For 16 crystals of two elements I calculated the density, formation energy and volume per atom with PBEsol, running the calculations in GPAW. The table lists the results.

| crystal | structure | density (g/cm³) | formation energy (eV/atom) | volume per atom (Å³) |
|---|---|---|---|---|
| WC2 | P6_3/mmc | 12.476 | 1.12 | 9.2 |
| Ta2N | R-3m | 15.798 | −0.86 | 13.2 |
| CuW | P4/nmm | 14.796 | 0.35 | 13.9 |
| WO3 | P-42_1m | 6.918 | −2.20 | 13.9 |
| Ta7Co6 | R-3m | 14.873 | −0.29 | 13.9 |
| CuAg | P4/nmm | 10.098 | 0.06 | 14.1 |
| NbP | rock salt | 6.501 | −0.70 | 15.8 |
| MgZn2 | P6_3/mmc | 5.409 | −0.14 | 15.9 |
| NbAl5 | P6_322 | 3.927 | −0.21 | 16.1 |
| Al2Pt | I4/mcm | 8.572 | −0.69 | 16.1 |
| CuSe2 | Pa-3 | 6.627 | −0.11 | 18.5 |
| CdCl2 | Pbcn | 4.253 | −1.12 | 23.9 |
| Si7Sn3 | Imm2 | 3.841 | 0.11 | 23.9 |
| AuSn4 | Ccce | 8.998 | −0.13 | 24.8 |
| Ge3Pb | P-6m2 | 6.540 | 0.18 | 27.0 |
| Rb3Na | Fm-3m | 1.654 | 0.02 | 70.1 |

Most crystals with a larger volume per atom come out with a lower density. AuSn4 has a larger volume per atom than MgZn2 (24.8 Å³ against 15.9 Å³), yet its density is higher (8.998 g/cm³ against 5.409 g/cm³). AuSn4 has more volume per atom than MgZn2 and is still the denser of the two. This follows from the mean atomic masses, 134.36 u for AuSn4 and 51.69 u for MgZn2: density is mean atomic mass over volume per atom, and the mass difference outweighs the volume difference. In this table Rb3Na reaches the largest volume per atom, 70.1 Å³, while WC2 has the smallest volume per atom, 9.2 Å³.